### Survey of films with (001) faces: mean nearest-neighbour distance, work function and density of states near the Fermi level

Below are 6 films with (001) faces with their mean nearest-neighbour distance, work function and density of states near the Fermi level. Every value comes from a PBE calculation in VASP 6.6.1.

```
crystal        crystal structure                    film  mean nearest-neighbour distance (Å)  work function (eV)  DOS within 0.2 eV of the Fermi level (states/eV per atom)
Mg2Cd(001)                  Cmcm                   5.0 Å                               3.0772                 3.8                                                      0.409
YAs(001)               rock salt                  11.7 Å                               2.8706                 3.9                                                      0.090
TaNb2(001)                  Fmmm                  21.1 Å                               2.8254                 4.5                                                      1.387
Pd(001)                      fcc                  17.7 Å                               2.7762                 5.1                                                      2.219
WSiGe(001)                     –  8 Å, Ge at the surface                               2.6353                 4.5                                                      0.577
In5As3N2(001)                  –  14 Å, N at the surface                               2.5402                 4.5                                                      0.683
```

Of all entries, Pd(001) shows the highest density of states near the Fermi level and YAs(001) the lowest density of states near the Fermi level. Crystals with a larger work function mostly have a higher density of states near the Fermi level as well. The tendency does not hold for YAs(001) and Mg2Cd(001). The work function of YAs(001) is larger (3.9 eV against 3.8 eV), but its density of states near the Fermi level is lower (0.090 states/eV per atom against 0.409 states/eV per atom).